Calculations with PBEsol in GPAW give the formation energies of the 9 crystals of four elements collected in the table. Note the difference in kind: the mean atomic mass comes from the formula, not from the calculations.

\begin{tabular}{lrrr}
\hline
crystal & structure & mean atomic mass (u) & formation energy (eV/atom) \\
\hline
LaLuTa2O8 & P2 & 67.0 & -3.2546 \\
Ba2NbAlO6 & P4/mmm & 49.1 & -2.9798 \\
Sc2TiAlO6 & Fm-3m & 26.1 & -2.8339 \\
ScTaPb2O6 & Imm2 & 73.6 & -2.4135 \\
MgZn2Cd3O6 & P3m1 & 49.0 & -1.3928 \\
Al6Co2RhRu3 & P2/m & 57.2 & -0.6902 \\
LaYRu6Si4 & P6/mmm & 78.9 & -0.6381 \\
Sr3Zr3In2N2 & P-4m2 & 79.4 & -0.5933 \\
AlInBSb3 & Cm & 86.3 & 0.1737 \\
\hline
\end{tabular}

By and large, formation energy and mean atomic mass rise together in this table, with a higher formation energy usually meaning a higher mean atomic mass. An exception is MgZn2Cd3O6: its formation energy is higher than that of LaLuTa2O8 (−1.3928 eV/atom against −3.2546 eV/atom), yet its mean atomic mass is lower (49.0 u against 67.0 u). If we separate the 5 crystals that contain oxygen from the rest, we find a mean formation energy of −2.5749 eV/atom for them and of −0.4370 eV/atom for the others. Looking down the column for formation energy, we find the highest value for AlInBSb3 (0.1737 eV/atom) and the lowest for LaLuTa2O8 (−3.2546 eV/atom).